For 18 crystals of the CsCl type we calculated the lattice parameter a and density with PBEsol in VASP, and the table collects the results.

| crystal | a (Å) | density (g/cm³) |
|---|---|---|
| CoPd | 2.95 | 10.7 |
| SiSn | 3.45 | 5.9 |
| NaAg | 3.49 | 5.1 |
| LaCu | 3.59 | 7.3 |
| ThAs | 3.61 | 10.9 |
| ThPb | 3.88 | 12.5 |
| NaHg | 3.65 | 7.6 |
| YNi | 3.33 | 6.6 |
| NiMo | 2.96 | 9.9 |
| ThSb | 3.81 | 10.6 |
| LiTl | 3.42 | 8.8 |
| ThP | 3.51 | 10.1 |
| TiAg | 3.23 | 7.7 |
| CoSi | 2.75 | 6.9 |
| HfIn | 3.48 | 11.6 |
| CeMg | 3.75 | 5.2 |
| HfCo | 3.10 | 13.2 |
| NaS | 3.35 | 2.4 |

If you scan the density column, the top value belongs to HfCo with 13.2 g/cm³ and the bottom value to NaS with 2.4 g/cm³. Knowing the lattice parameter a of a crystal here doesn't let you guess its density. There is no clear pattern between them. NaAg and HfIn have nearly the same lattice parameter a, 3.49 Å and 3.48 Å, but their density differs clearly: 5.1 g/cm³ against 11.6 g/cm³.